# Table: minimum optical phonon frequency and shear modulus, crystals that contain cadmium

The table lists minimum optical phonon frequency and shear modulus for 10 crystals that contain cadmium, all calculated with SevenNet-0 in SevenNet.

\begin{tabular}{lrrr}
\hline
crystal & structure & min. optical phonon at Γ (cm⁻¹) & shear modulus (GPa) \\
\hline
Ba4ZnCdSn2 & R-3m & 25.1 & 6 \\
CdHgTeS & R3m & 29.5 & 9 \\
Cd7HgTe2S6 & P3m1 & 15.2 & 12 \\
Cd2SeS & P-4m2 & 49.8 & 14 \\
Ga2Cd3O6 & R3m & 28.4 & 15 \\
MgZn2CdS4 & Cm & 59.4 & 23 \\
CdPb3S4 & Pmmm & -57.2 & 23 \\
Be4CdS5 & I-4m2 & 55.3 & 32 \\
Sc4ZnCdO8 & F-43m & 120.3 & 54 \\
Mg5Cd2O7 & C2/m & 108.7 & 66 \\
\hline
\end{tabular}

Most crystals with a higher minimum optical phonon frequency have a higher shear modulus too, but the trend is not strict. Against the trend, CdHgTeS has a shear modulus of 9 GPa, lower than the 23 GPa of CdPb3S4, even though its minimum optical phonon frequency of 29.5 cm⁻¹ is higher than the -57.2 cm⁻¹ of CdPb3S4. For the 3 entries that contain oxygen, the mean minimum optical phonon frequency comes to 85.8 cm⁻¹, against 25.3 cm⁻¹ for the others. The table gives imaginary frequencies as negative numbers. A structure with such a mode is not stable in this form.